For this part of the work we calculated the defect formation energy and outward shift of the neighbours of 8 point defects in crystals that contain indium, using PBEsol as implemented in Quantum ESPRESSO 7.5, and the results are collected in the table below.

| crystal | crystal structure | defect | defect formation energy (eV) | mean outward shift of neighbours (Å) |
|---|---|---|---|---|
| AlInO3 | P6_3/mmc | Al vacancy, cell of 29 atoms | 11.988 | 0.2 |
| ScAlInN3 | P3m1 | Al-on-In antisite, cell of 24 atoms | -2.478 | -0.1 |
| In2PN | P3m1 | P-on-In antisite (next to 3 N and 1 P), cell of 36 atoms | 1.188 | -0.5 |
| ZnIn4CdO8 | F-43m | In vacancy, cell of 27 atoms | 8.552 | 0.2 |
| In8As5P3 | Pm | As vacancy (site 2 of 5), cell of 31 atoms | 2.284 | -0.2 |
| Nb3In | Pm-3n | In vacancy, cell of 31 atoms | 3.663 | -0.1 |
| AlGa2InO6 | R3 | Ga vacancy (site 1 of 2), cell of 39 atoms | 9.022 | 0.2 |
| GaIn2As3 | I-4m2 | As vacancy (next to 4 In), cell of 29 atoms | 2.135 | -0.4 |

The defect formation energy ranges from -2.478 eV for the Al-on-In antisite in ScAlInN3 up to 11.988 eV for the Al vacancy in AlInO3. Looking across the table, the defect formation energy and the outward shift of the neighbours mostly move together, so that a higher defect formation energy usually comes with a larger outward shift of the neighbours.

This tendency does not hold everywhere. The As vacancy in GaIn2As3 has a higher defect formation energy than the Al-on-In antisite in ScAlInN3 (2.135 eV against -2.478 eV), yet its outward shift of the neighbours of -0.4 Å is smaller than the -0.1 Å of the Al-on-In antisite in ScAlInN3. On average, the defect formation energy is 9.854 eV among the 3 crystals that contain oxygen, compared with 1.358 eV among the rest of the table.

The defects are taken to be neutral, and the energies quoted assume that atoms are exchanged with the pure elements.